# Table of ionisation energy and band gap for films that contain silicon

The table lists ionisation energy and band gap for 9 films that contain silicon, calculated with LDA in GPAW 26.7.0. Before these calculations, each structure was relaxed with PBE.

| crystal | crystal structure | film | ionisation energy (eV) | band gap (eV) |
|---|---|---|---|---|
| Si5PbC6(10-10) | P31m | 9.6 Å | 6.097 | 1.486 |
| SiGe4Sn(11-20) | P3m1 | 8.3 Å, H-capped | 4.518 | 0.834 |
| Si5S8O2(110) | – | 10 Å, O at the surface | 7.392 | 3.041 |
| SiO2(110) | rutile | 15.0 Å | 8.218 | 3.785 |
| SiGe(010) | Amm2 | 9.9 Å, H-capped | 4.595 | 0.924 |
| SiC(110) | zinc blende | 4.6 Å, H-capped | 5.402 | 2.595 |
| SiSn(100) | Pmma | 4.2 Å, H-capped | 4.985 | 1.745 |
| CuSi2P3(11-20) | P3m1 | 3.8 Å | 5.336 | 0.819 |
| Si2Sn(110) | Imma | 9.7 Å, H-capped | 4.921 | 1.091 |

On the whole, the ionisation energy is higher where the band gap is larger. SiGe(010) is an exception: its band gap is larger than that of CuSi2P3(11-20) (0.924 eV against 0.819 eV), yet its ionisation energy is lower (4.595 eV against 5.336 eV). The ionisation energy is highest for SiO2(110) (8.218 eV) and lowest for SiGe4Sn(11-20) (4.518 eV). Mean ionisation energy: 4.808 eV for the 3 crystals that contain tin, 6.173 eV for the rest.